Defect formation energy, outward shift of the neighbours and maximum shift of a host atom of nickel vacancies

We report here the defect formation energy, outward shift of the neighbours and maximum shift of a host atom of 15 nickel vacancies, each calculated with PET-OMat-S in UPET.

```
crystal     crystal structure                                                defect  defect formation energy (eV)  mean outward shift of neighbours (Å)  max. shift of a host atom (Å)
MnFeNi                   P3m1                          Ni vacancy, cell of 26 atoms                           1.9                                   0.0                           0.03
Ni3Pt              Cu3Au type                          Ni vacancy, cell of 31 atoms                           1.3                                   0.0                           0.04
Al4NiPt3                   R3                          Ni vacancy, cell of 31 atoms                           1.2                                   0.0                           0.05
Y2NiRu3                  R-3m                          Ni vacancy, cell of 23 atoms                           2.0                                   0.0                           0.06
NiPdAs                  P-62m                          Ni vacancy, cell of 26 atoms                           0.4                                   0.0                           0.06
Th2Ni17              P6_3/mmc           Ni vacancy (10-fold site), cell of 37 atoms                           1.3                                   0.0                           0.07
Al5Ni4Cu                 P4/m                          Ni vacancy, cell of 29 atoms                           1.0                                  -0.1                           0.07
FeNi                     Fmmm  Ni vacancy (next to 6 Fe and 6 Ni), cell of 31 atoms                           1.8                                   0.0                           0.08
Ni2PtIrSi4                 Pm            Ni vacancy (site 1 of 2), cell of 31 atoms                           2.0                                   0.0                           0.08
In3Ni2                  P-3m1                          Ni vacancy, cell of 29 atoms                           0.6                                   0.0                           0.10
MnNiSb           half-Heusler                          Ni vacancy, cell of 23 atoms                           1.2                                  -0.1                           0.10
Co2NiSi6                P-3m1                          Ni vacancy, cell of 35 atoms                           2.4                                  -0.1                           0.11
CoNiSi4                  Pmmn                          Ni vacancy, cell of 23 atoms                           2.3                                  -0.1                           0.16
CoNi4Si10                Immm            Ni vacancy (site 1 of 2), cell of 29 atoms                           2.5                                  -0.1                           0.16
NiPdSi2                P2_1/m                          Ni vacancy, cell of 31 atoms                           1.7                                  -0.1                           0.23
```

At 0.23 Å, the maximum shift of a host atom of the Ni vacancy in NiPdSi2 is the largest in the table. That of the Ni vacancy in MnFeNi, 0.03 Å, is the smallest. Across the table, maximum shift of a host atom and outward shift of the neighbours broadly move in opposite directions. One departure from this trend involves the Ni vacancy in In3Ni2 and the Ni vacancy in Al5Ni4Cu: although the maximum shift of a host atom of the Ni vacancy in In3Ni2 is larger (0.10 Å versus 0.07 Å), its outward shift of the neighbours, 0.0 Å, is larger than that of the Ni vacancy in Al5Ni4Cu, -0.1 Å. A mean maximum shift of a host atom of 0.15 Å is found for the 5 crystals that contain silicon, and one of 0.07 Å for all others. Only neutral defects are treated, and their energies correspond to atoms exchanged with the pure elements.